# Electron affinity and band gap for a set of films with (110) faces

We report here the electron affinity and band gap of 8 films with (110) faces. Each value comes from a PBE calculation run in GPAW 26.7.0.

```
crystal       crystal structure                    film  electron affinity (eV)  band gap (eV)
AlP(110)            zinc blende                  17.5 Å                   4.521           1.19
C(110)                  diamond        12.6 Å, H-capped                   0.974           2.05
Ge(110)                 diamond        10.2 Å, H-capped                   3.817           0.60
Cd2TeSe(110)                  –  9 Å, Se at the surface                   4.378           1.11
KNaCl2(110)                   –  9 Å, Na at the surface                   2.302           4.04
SiC(110)            zinc blende        10.8 Å, H-capped                   3.260           1.81
Na2Te(110)         antifluorite                  10.4 Å                   2.571           2.10
SrCa2F6(110)               Immm                  13.0 Å                   1.369           6.48
```

The electron affinity and the band gap tend to move in opposite directions: a larger electron affinity usually comes with a smaller band gap. An exception is found in AlP(110) and Ge(110). The electron affinity is 4.521 eV for AlP(110) and 3.817 eV for Ge(110), so AlP(110) has the larger electron affinity, while its band gap, 1.19 eV, is larger than that of Ge(110), 0.60 eV. At the upper end of the electron affinity column stands AlP(110) with 4.521 eV. At the lower end stands C(110) with 0.974 eV.